We calculated the density and volume per atom for 15 crystals that contain chromium and collected the results in the table below. The method was PET-MAD-S 1.6, and the program was UPET 0.3.1.

| crystal | structure | density (g/cm³) | volume per atom (Å³) |
|---|---|---|---|
| CrRe2 | P-3m1 | 16.96 | 13.9 |
| Cr3Co3Ir2 | P-6m2 | 12.84 | 11.6 |
| NbCrGe | P-62m | 8.24 | 14.6 |
| Nb3CrMoN5 | P3m1 | 8.07 | 10.2 |
| NbCrN | P4/nmm | 7.87 | 11.2 |
| CrMoCN | P-6m2 | 7.79 | 9.3 |
| Cr3GeN | P-42_1m | 7.36 | 10.9 |
| VCr | P4/mmm | 6.89 | 12.4 |
| CrWO6 | P4cc | 5.40 | 12.7 |
| CrW2MoO12 | Amm2 | 5.26 | 14.0 |
| CrW2MoO12 | Imm2 | 5.26 | 14.0 |
| CrP2 | C2/m | 4.99 | 12.6 |
| TiCrAlC | P-3m1 | 4.66 | 12.4 |
| CrMoO6 | P4mm | 3.69 | 13.7 |
| Cr2MoO9 | Cmmm | 3.56 | 13.4 |

Looking down the volume per atom column, we found the largest value for NbCrGe (14.6 Å³) and the smallest for CrMoCN (9.3 Å³). Sorting the crystals by volume per atom did not put the density in any clear order.

We used a simple rule for density. It is the mean atomic mass divided by the volume per atom, and if the mass is in u and the volume in Å³, multiplying by 1.6605 converts the result to g/cm³. Averaged over the 4 crystals that contain nitrogen, the volume per atom was 10.4 Å³. Averaged over the others, it was 13.2 Å³.